The table below summarises the density of states near the Fermi level and defect formation energy of 6 point defects in crystals that contain zirconium. All values were obtained from PBE+D3(BJ) calculations performed in the unnamed plane-wave code.

| crystal | crystal structure | defect | DOS within 0.4 eV of the Fermi level (states/eV per atom) | defect formation energy (eV) |
|---|---|---|---|---|
| ZrHfTe2Se2 | P3m1 | Te-on-Zr antisite, cell of 24 atoms | 0.184 | 3.96 |
| ZrSe3 | P2_1/m | Zr vacancy, cell of 31 atoms | 0.327 | 2.32 |
| ZrHf2Te3Se3 | P3m1 | Zr vacancy, cell of 35 atoms | 0.275 | 4.94 |
| ZrTiTeSe3 | Pm | Zr-on-Ti antisite, cell of 24 atoms | 0.324 | -0.63 |
| BaZrTe6 | Amm2 | Zr interstitial, cell of 33 atoms | 0.375 | -0.55 |
| ZrTeSe | P3m1 | Se-on-Zr antisite, cell of 27 atoms | 0.232 | 3.84 |

- The defect formation energy is highest for the Zr vacancy in ZrHf2Te3Se3, at 4.94 eV, and lowest for the Zr-on-Ti antisite in ZrTiTeSe3, at -0.63 eV.
- In broad terms, the defect formation energy tends to be lower where the density of states near the Fermi level is higher.
- One exception is the Zr vacancy in ZrSe3 relative to the Zr-on-Ti antisite in ZrTiTeSe3. The density of states near the Fermi level is 0.327 states/eV per atom for the Zr vacancy in ZrSe3 and 0.324 states/eV per atom for the Zr-on-Ti antisite in ZrTiTeSe3, but the defect formation energy of the Zr vacancy in ZrSe3, 2.32 eV, is higher than the -0.63 eV of the Zr-on-Ti antisite in ZrTiTeSe3.

The defects considered are neutral, with formation energies referenced to exchange of atoms with the elemental phases.